The table gives the effective hole mass, minimum direct gap and volume per atom of 16 crystals of space group P-4m2 that contain sulfur, all of which I computed at the PBEsol level using Quantum ESPRESSO.

```json
[
  {"crystal": "ZnPbS2", "hole mass (mₑ)": 0.56, "minimum direct gap (eV)": 1.50, "volume per atom (Å³)": 25.8},
  {"crystal": "Zn2TeS", "hole mass (mₑ)": 0.23, "minimum direct gap (eV)": 0.87, "volume per atom (Å³)": 23.3},
  {"crystal": "ZnCd2HgS4", "hole mass (mₑ)": 0.22, "minimum direct gap (eV)": 0.63, "volume per atom (Å³)": 23.4},
  {"crystal": "ZnBeS2", "hole mass (mₑ)": 0.43, "minimum direct gap (eV)": 3.06, "volume per atom (Å³)": 16.6},
  {"crystal": "CdPbS2", "hole mass (mₑ)": 0.79, "minimum direct gap (eV)": 1.29, "volume per atom (Å³)": 29.3},
  {"crystal": "Cd3HgS4", "hole mass (mₑ)": 0.18, "minimum direct gap (eV)": 0.52, "volume per atom (Å³)": 25.0},
  {"crystal": "Cd2SeS", "hole mass (mₑ)": 0.20, "minimum direct gap (eV)": 0.65, "volume per atom (Å³)": 26.5},
  {"crystal": "ZnHgS2", "hole mass (mₑ)": 0.15, "minimum direct gap (eV)": 0.44, "volume per atom (Å³)": 22.1},
  {"crystal": "CdZnS2", "hole mass (mₑ)": 0.31, "minimum direct gap (eV)": 1.36, "volume per atom (Å³)": 21.8},
  {"crystal": "Mg2TeS", "hole mass (mₑ)": 0.58, "minimum direct gap (eV)": 1.67, "volume per atom (Å³)": 27.4},
  {"crystal": "CdSnS2", "hole mass (mₑ)": 0.75, "minimum direct gap (eV)": 0.80, "volume per atom (Å³)": 28.6},
  {"crystal": "Cd2TeS", "hole mass (mₑ)": 0.14, "minimum direct gap (eV)": 0.40, "volume per atom (Å³)": 29.3},
  {"crystal": "Al2CS", "hole mass (mₑ)": 0.45, "minimum direct gap (eV)": 1.30, "volume per atom (Å³)": 15.2},
  {"crystal": "MgHgS2", "hole mass (mₑ)": 0.34, "minimum direct gap (eV)": 1.04, "volume per atom (Å³)": 23.9},
  {"crystal": "ZnCd3S4", "hole mass (mₑ)": 0.29, "minimum direct gap (eV)": 1.13, "volume per atom (Å³)": 23.3},
  {"crystal": "Be2SeS", "hole mass (mₑ)": 0.41, "minimum direct gap (eV)": 2.53, "volume per atom (Å³)": 15.5}
]
```

Crystals with a larger minimum direct gap tend to have a larger effective hole mass as well. An exception is found for CdZnS2 and CdSnS2: the minimum direct gap of CdZnS2 is larger (1.36 eV against 0.80 eV), yet its effective hole mass is smaller (0.31 mₑ against 0.75 mₑ). Averaged over the 4 crystals that contain mercury, the minimum direct gap is 0.66 eV. The remaining crystals average 1.38 eV. ZnBeS2 shows the largest minimum direct gap in the table, 3.06 eV, while Cd2TeS shows the smallest, 0.40 eV. For CdPbS2 and Al2CS, the effective hole masses (0.79 mₑ and 0.45 mₑ) differ clearly, although the minimum direct gaps (1.29 eV and 1.30 eV) are nearly the same.